Calculated effective electron mass, band gap and formation energy for crystals that contain aluminium

For 12 crystals that contain aluminium we calculated effective electron mass, band gap and formation energy with PBEsol, using VASP, and collected the results in the table.

```json
[
  {"crystal": "Al5As4P", "structure": "R3m", "electron mass (mₑ)": 0.314, "band gap (eV)": 1.27, "formation energy (eV/atom)": -0.46},
  {"crystal": "Al3AsP2O12", "structure": "C2", "electron mass (mₑ)": 0.821, "band gap (eV)": 4.41, "formation energy (eV/atom)": -2.49},
  {"crystal": "Li4TaAlO6", "structure": "Amm2", "electron mass (mₑ)": 1.380, "band gap (eV)": 3.12, "formation energy (eV/atom)": -2.54},
  {"crystal": "AlIn4As3P2", "structure": "I-4m2", "electron mass (mₑ)": 0.032, "band gap (eV)": 0.37, "formation energy (eV/atom)": -0.24},
  {"crystal": "Y2Sc4AlGaN8", "structure": "Cmmm", "electron mass (mₑ)": 0.255, "band gap (eV)": 0.35, "formation energy (eV/atom)": -1.57},
  {"crystal": "CaHfAl2O6", "structure": "P4/mmm", "electron mass (mₑ)": 0.553, "band gap (eV)": 2.16, "formation energy (eV/atom)": -3.05},
  {"crystal": "Y4AlGa3N8", "structure": "P3m1", "electron mass (mₑ)": 0.247, "band gap (eV)": 1.17, "formation energy (eV/atom)": -1.06},
  {"crystal": "Al8Ga2SbAs5P4", "structure": "C2", "electron mass (mₑ)": 0.333, "band gap (eV)": 1.09, "formation energy (eV/atom)": -0.41},
  {"crystal": "La2AlGaO6", "structure": "C2/m", "electron mass (mₑ)": 0.668, "band gap (eV)": 3.87, "formation energy (eV/atom)": -3.13},
  {"crystal": "Al4BSbAs4", "structure": "Imm2", "electron mass (mₑ)": 0.332, "band gap (eV)": 0.93, "formation energy (eV/atom)": -0.22},
  {"crystal": "BaAlGaH2O3", "structure": "P-62c", "electron mass (mₑ)": 1.149, "band gap (eV)": 2.71, "formation energy (eV/atom)": -1.80},
  {"crystal": "KAlGeO4", "structure": "P31c", "electron mass (mₑ)": 0.453, "band gap (eV)": 3.80, "formation energy (eV/atom)": -2.34}
]
```

Crystals with a larger effective electron mass mostly have a larger band gap as well. Compare Li4TaAlO6 with Al3AsP2O12. With 1.380 mₑ, Li4TaAlO6 has a larger effective electron mass than Al3AsP2O12 (0.821 mₑ), and still its band gap of 3.12 eV is smaller than that of Al3AsP2O12, which is 4.41 eV. Likewise, Al8Ga2SbAs5P4 has a larger effective electron mass than Al5As4P (0.333 mₑ and 0.314 mₑ), but the band gap of Al8Ga2SbAs5P4 is smaller, at 1.09 eV for Al8Ga2SbAs5P4 against 1.27 eV for Al5As4P. For the 6 crystals that contain oxygen, the mean effective electron mass is 0.837 mₑ. For all other crystals it is 0.252 mₑ.